The table below collects the change in volume per atom and distance to the site's neighbours of 16 point defects in crystals that contain copper, all of which were calculated with CHGNet 0.3.0 in the chgnet package.

```
crystal     crystal structure                                             defect  change in volume (%)  mean distance to neighbours (Å)
NiCu2                fluorite                         Ge-doped, cell of 24 atoms                 0.122                            2.294
CuTe2                    Pa-3                         Co-doped, cell of 24 atoms                -1.526                            2.598
CuRhO2                   R-3m                         Mn-doped, cell of 28 atoms                -0.308                            2.112
AlInCu2O4               P-6m2                                            4.17% N                 0.421                            1.932
Cu2SiS3                Cmc2_1                         Zn-doped, cell of 36 atoms                 0.793                            2.380
CuAgHgSnS4                I-4                         Mn-doped, cell of 64 atoms                 0.720                            2.429
Cu3Sn                P6_3/mmc                                           16.7% Co                -2.145                            2.716
NiCu                CsCl type                                             25% Ge                 2.177                            2.460
Al6CuRh                P4/mmm                         Sn-doped, cell of 32 atoms                 3.160                            2.990
ZnCu4                    I4/m                                             25% Au                 2.159                            2.649
Ni4CuAgSn2               R-3m                                           6.25% Mn                 0.996                            2.889
GaInCu2Te4                I-4                         Pb-doped, cell of 32 atoms                 1.981                            3.070
MgCuSb           half-Heusler                         Zn-doped, cell of 24 atoms                 2.091                            2.820
SrCu4As2                 R-3m                                           12.5% Si                -0.440                            2.718
Hf2Cu                  I4/mmm  5.56% Zr, −0.8% biaxial strain in the (001) plane                 0.240                            3.044
Ti2Al3Cu                   Cm                                           16.7% Zn                -0.653                            2.785
```

In this table, the change in volume per atom and the distance to the site's neighbours do not appear to be related in any clear way. Within this set, Sn-doped Al6CuRh has the largest change in volume per atom, at 3.160 %, whereas Cu3Sn with 16.7% Co has the smallest change in volume per atom, at -2.145 %.